Crystals that contain aluminium: computed Fermi velocity, mean nearest-neighbour distance and density of states near the Fermi level

Calculations with PBEsol in GPAW were carried out for 17 crystals that contain aluminium, and the resulting Fermi velocity, mean nearest-neighbour distance and density of states near the Fermi level are collected in the table. The mean atomic mass in the table is not a result of the calculations but follows directly from the formula.

```
crystal	mean atomic mass (u)	mean Fermi velocity (×10⁵ m/s)	mean nearest-neighbour distance (Å)	DOS within 0.2 eV of the Fermi level (states/eV per atom)
LiAl (P4/mmm)	17	10.915	2.7152	0.26
AlNi (WC type)	43	6.235	2.4631	0.38
AlGaNi2 (P4/mmm)	54	6.965	2.4872	0.43
ZnAlGe (P4mm)	55	10.153	2.6508	0.38
Al2CdCu (P-3m1)	57	10.042	2.4995	0.34
AlWN2 (P3m1)	60	2.457	1.8963	0.67
GaAlAs2 (P4/mmm)	62	6.772	2.6413	0.50
AlNi2Ag (Heusler)	63	5.206	2.5429	0.58
AlRu (R-3m)	64	4.164	2.5666	0.76
AlPd (CsCl type)	67	9.878	2.6377	0.32
AlAg (Cmmm)	67	10.492	2.7050	0.27
AlSb (P6_3/mmc)	74	5.656	2.6885	0.58
Al2CuIr (Heusler)	77	8.146	2.5867	0.36
AlNiCuPt (F-43m)	86	6.540	2.5463	0.48
Al2RhOs (Heusler)	87	7.789	2.5870	0.33
AlPbAsSe (P4/mmm)	97	10.072	2.8316	0.23
AlCuPtRh (F-43m)	97	3.998	2.6160	0.69
```

In terms of Fermi velocity, LiAl comes out on top with 10.915 ×10⁵ m/s, and AlWN2 at the bottom with 2.457 ×10⁵ m/s. A higher density of states near the Fermi level mostly goes together with a lower Fermi velocity in this table. Exceptions exist, such as ZnAlGe compared with Al2RhOs. The density of states near the Fermi level of ZnAlGe (0.38 states/eV per atom) is higher than that of Al2RhOs (0.33 states/eV per atom), but its Fermi velocity (10.153 ×10⁵ m/s) is higher than 7.789 ×10⁵ m/s.